The table lists the mean nearest-neighbour distance and density of 14 crystals of space group P3m1, as calculated with PET-MAD-S 1.6+D3(BJ) in UPET. The mean atomic mass is included for reference and follows from the formula rather than from the calculations.

```json
[
  {"crystal": "Mg3CdTeS3", "mean atomic mass (u)": 51.14, "mean nearest-neighbour distance (Å)": 2.4920, "density (g/cm³)": 3.4},
  {"crystal": "CuI", "mean atomic mass (u)": 95.22, "mean nearest-neighbour distance (Å)": 2.5769, "density (g/cm³)": 6.1},
  {"crystal": "AlGaInN3", "mean atomic mass (u)": 42.26, "mean nearest-neighbour distance (Å)": 1.9418, "density (g/cm³)": 5.7},
  {"crystal": "MgCdSe2", "mean atomic mass (u)": 73.66, "mean nearest-neighbour distance (Å)": 2.5831, "density (g/cm³)": 4.5},
  {"crystal": "Ga4TeSeS2", "mean atomic mass (u)": 68.70, "mean nearest-neighbour distance (Å)": 2.4306, "density (g/cm³)": 4.7},
  {"crystal": "Zn2BrCl3", "mean atomic mass (u)": 52.84, "mean nearest-neighbour distance (Å)": 2.4876, "density (g/cm³)": 4.0},
  {"crystal": "In8Te2Se5S", "mean atomic mass (u)": 100.04, "mean nearest-neighbour distance (Å)": 2.6792, "density (g/cm³)": 5.5},
  {"crystal": "InAlSb2", "mean atomic mass (u)": 96.33, "mean nearest-neighbour distance (Å)": 2.6965, "density (g/cm³)": 5.1},
  {"crystal": "AlIn2N3", "mean atomic mass (u)": 49.77, "mean nearest-neighbour distance (Å)": 2.0125, "density (g/cm³)": 6.0},
  {"crystal": "Ga3InN4", "mean atomic mass (u)": 47.50, "mean nearest-neighbour distance (Å)": 1.9584, "density (g/cm³)": 6.4},
  {"crystal": "In2SeS", "mean atomic mass (u)": 85.17, "mean nearest-neighbour distance (Å)": 2.5823, "density (g/cm³)": 5.1},
  {"crystal": "YCuTe2", "mean atomic mass (u)": 101.91, "mean nearest-neighbour distance (Å)": 2.6916, "density (g/cm³)": 6.1},
  {"crystal": "AlGa2Sb3", "mean atomic mass (u)": 88.62, "mean nearest-neighbour distance (Å)": 2.6462, "density (g/cm³)": 5.1},
  {"crystal": "TiSnS4", "mean atomic mass (u)": 49.14, "mean nearest-neighbour distance (Å)": 2.4958, "density (g/cm³)": 3.8}
]
```

A tendency is seen for the mean nearest-neighbour distance to rise with the mean atomic mass: a higher mean atomic mass mostly goes with a larger mean nearest-neighbour distance. One exception is given by Ga4TeSeS2, whose mean atomic mass (68.70 u) is higher than that of TiSnS4 (49.14 u) while its mean nearest-neighbour distance (2.4306 Å) is smaller than that of TiSnS4 (2.4958 Å). Although AlIn2N3 and TiSnS4 have almost equal mean atomic masses (49.77 u and 49.14 u), their mean nearest-neighbour distances are clearly different, at 2.0125 Å and 2.4958 Å.